### Computed maximum shift of a host atom and maximum gap near the Fermi level of point defects in crystals that contain bismuth

This table covers 11 point defects in crystals that contain bismuth. The maximum shift of a host atom and maximum gap near the Fermi level shown for each were calculated with r2SCAN+D3(BJ), with VASP 6.6.1 as the code.

```
crystal,crystal structure,defect,max. shift of a host atom (Å),max. gap near the Fermi level (eV)
BiBrO,P4/nmm,"Bi vacancy, cell of 23 atoms",0.246,2.8
BiClO,P4/nmm,"Cl vacancy, cell of 23 atoms",0.075,2.6
BiSeI,Pnma,"Se interstitial, cell of 25 atoms",0.754,1.3
BiSCl,Pnma,"Bi vacancy, cell of 23 atoms",2.299,0.7
Bi4Te3S3,R3m,"S-on-Te antisite (site 2 of 3), cell of 30 atoms",0.077,0.7
BiSbTe2Se,R3m,"Se vacancy (6-fold site), cell of 29 atoms",0.360,0.6
BiI,C2/m,"I vacancy (site 2 of 2), cell of 23 atoms",0.354,0.5
Bi2Sb2Te5Se,R3m,"Bi-on-Sb antisite (next to 6 Te), cell of 30 atoms",0.078,0.4
BiSb3Te6,R3m,"Te vacancy (site 2 of 6), cell of 29 atoms",0.355,0.3
Bi3SbTe4Se2,R3m,"Se vacancy (site 1 of 2), cell of 29 atoms",0.209,0.3
BiSb3Se6,R3m,"Bi-on-Sb antisite (site 3 of 3), cell of 30 atoms",0.094,0.3
```

The largest maximum shift of a host atom in the table belongs to the Bi vacancy in BiSCl (2.299 Å), and the smallest to the Cl vacancy in BiClO (0.075 Å). We see no clear link between the maximum shift of a host atom and the maximum gap near the Fermi level for these crystals.